# Computed minimum direct gaps of selected crystals that contain gallium

Table contents: minimum direct gaps of 10 crystals that contain gallium, from HSE06+D3(BJ)-ATM calculations performed with the unnamed code. The calculations used structures relaxed at the PBEsol level. The mean atomic mass column is obtained from composition alone, not from the calculations.

| crystal | structure | mean atomic mass (u) | minimum direct gap (eV) |
|---|---|---|---|
| Y2Al5GaN8 | P4/mmm | 30.9 | 3.1 |
| Y2Sc5GaN8 | P4/mmm | 36.5 | 1.1 |
| AlGa5N6 | P3m1 | 38.3 | 3.4 |
| Ga2InP3 | I-4m2 | 57.9 | 2.1 |
| AlGa2In3P6 | C222 | 58.1 | 2.1 |
| GaIn3P4 | R3m | 67.3 | 1.4 |
| AlGa2In3As6 | C222 | 80.0 | 1.0 |
| GaIn3As4 | R3m | 89.2 | 0.3 |
| Ga2InSb3 | I-4m2 | 103.3 | 0.5 |
| AlGa2In3Sb6 | C222 | 103.5 | 0.7 |

The largest minimum direct gap is found for AlGa5N6, the smallest minimum direct gap for GaIn3As4. In most cases the minimum direct gap is smaller where the mean atomic mass is higher. For AlGa2In3P6 and Y2Sc5GaN8 the trend does not hold: AlGa2In3P6 has the higher mean atomic mass (58.1 u, 36.5 u for Y2Sc5GaN8), and its minimum direct gap of 2.1 eV is larger than the 1.1 eV of Y2Sc5GaN8.